### Computed mean nearest-neighbour distance, formation energy and density for crystals of space group I4/mmm

We calculated the mean nearest-neighbour distance, formation energy and density of 12 crystals of space group I4/mmm with SevenNet-l3i5, using SevenNet, and collected the results in the table. You can get the mean atomic mass from the formula alone, without any calculation of the crystal.

| crystal | mean nearest-neighbour distance (Å) | formation energy (eV/atom) | mean atomic mass (u) | density (g/cm³) |
|---|---|---|---|---|
| MnAu2 | 2.783 | -0.137 | 149.6 | 14.580 |
| MgPd3 | 2.785 | -0.484 | 85.9 | 9.060 |
| Nb2Se5 | 2.497 | -0.299 | 83.0 | 3.233 |
| BaNi2As2 | 2.583 | -0.680 | 80.9 | 6.604 |
| Cs2AgF4 | 2.468 | -2.147 | 64.2 | 4.827 |
| ZnCd2N2 | 2.090 | 0.436 | 63.6 | 6.925 |
| Ni2Cu3 | 2.498 | 0.009 | 61.6 | 9.033 |
| CaCo2Ge2 | 2.494 | -0.494 | 60.6 | 6.164 |
| Zr4TaC5 | 2.301 | -0.825 | 60.6 | 7.880 |
| RbCuO | 2.190 | -0.966 | 55.0 | 4.048 |
| La2MgO4 | 2.142 | -3.159 | 52.3 | 6.287 |
| Ca2LiLaTi4O12 | 2.098 | -3.036 | 30.5 | 4.293 |

Start with the extremes: the mean nearest-neighbour distance is largest for MgPd3, at 2.785 Å, and smallest for ZnCd2N2, at 2.090 Å. There is a clear tendency in the table. Crystals whose mean atomic mass is higher usually have a mean nearest-neighbour distance that is larger. Not every pair follows this. For ZnCd2N2 and RbCuO the mean atomic mass is 63.6 u and 55.0 u, and the mean nearest-neighbour distance is 2.090 Å and 2.190 Å, so ZnCd2N2 has the higher mean atomic mass but the smaller mean nearest-neighbour distance.